Calculated formation energy, density and mean nearest-neighbour distance of 9 crystals of space group I-42d (PBEsol, the unnamed code). The mean atomic mass is not calculated but follows from the formula.

\begin{tabular}{lrrrr}
\hline
crystal & formation energy (eV/atom) & mean atomic mass (u) & density (g/cm³) & mean nearest-neighbour distance (Å) \\
\hline
SiO2 & -2.855 & 20.03 & 2.2 & 1.62 \\
ZnSiP2 & -0.321 & 38.85 & 3.4 & 2.28 \\
ZnSnP2 & -0.190 & 61.51 & 4.6 & 2.40 \\
ZnSiAs2 & -0.172 & 60.83 & 4.7 & 2.38 \\
Sn3Sb & -0.017 & 119.47 & 7.3 & 3.03 \\
InSn3 & -0.016 & 117.74 & 7.3 & 3.01 \\
Sn3Bi & -0.005 & 141.28 & 8.3 & 3.05 \\
ZnSiSb2 & 0.054 & 84.25 & 5.2 & 2.59 \\
SnPb3 & 0.089 & 185.08 & 10.2 & 3.12 \\
\hline
\end{tabular}

The sequence by mean nearest-neighbour distance and the sequence by mean atomic mass are identical. With only one element changing down its group, the mean nearest-neighbour distance increases throughout: ZnSiP2 2.28 Å, ZnSiAs2 2.38 Å, ZnSiSb2 2.59 Å. The mean nearest-neighbour distance ranges from 1.62 Å for SiO2 to 3.12 Å for SnPb3.